## Calculated surface energy and work function for films with (101) faces

Listed below are the surface energy and work function of 10 films with (101) faces. The values were calculated with Quantum ESPRESSO at the PBEsol level.

| crystal | crystal structure | film | surface energy (J/m²) | work function (eV) |
|---|---|---|---|---|
| ScGa4Mo2(101) | I4/mmm | 4.1 Å | 1.5 | 4.550 |
| NiO(101) | P4_2/mmc | 12.1 Å | 1.2 | 5.089 |
| BaCo2As2(101) | I4/mmm | 11.1 Å | 1.1 | 4.091 |
| CuO(101) | P4_2/mmc | 15.1 Å | 0.7 | 5.422 |
| PtO(101) | P4_2/mmc | 8.0 Å | 1.0 | 5.589 |
| Hf2Ge(101) | I4/mcm | 4.1 Å | 2.1 | 3.847 |
| NiRuSi4(101) | P4/mmm | 12.7 Å | 1.2 | 5.042 |
| Zr2Ir(101) | I4/mcm | 8.5 Å | 2.0 | 3.785 |
| RuSn2(101) | I4/mcm | 10.6 Å | 1.1 | 4.487 |
| Hf4NiP(101) | P4/mcc | 4.0 Å | 2.0 | 3.771 |

As a general tendency, crystals whose work function is larger have a lower surface energy. This tendency is not followed by ScGa4Mo2(101) and BaCo2As2(101). Although the work function of ScGa4Mo2(101) is larger (4.550 eV against 4.091 eV), its surface energy of 1.5 J/m² is higher than the 1.1 J/m² of BaCo2As2(101). NiO(101) and RuSn2(101) do not follow the tendency either. With 5.089 eV against 4.487 eV, the work function of NiO(101) is larger, but its surface energy is higher (1.2 J/m² against 1.1 J/m²). For the 3 crystals that contain oxygen, the work function averages 5.367 eV, against 4.225 eV for all other entries. Among the crystals listed, PtO(101) exhibits the largest work function, at 5.589 eV, while Hf4NiP(101) exhibits the smallest, at 3.771 eV.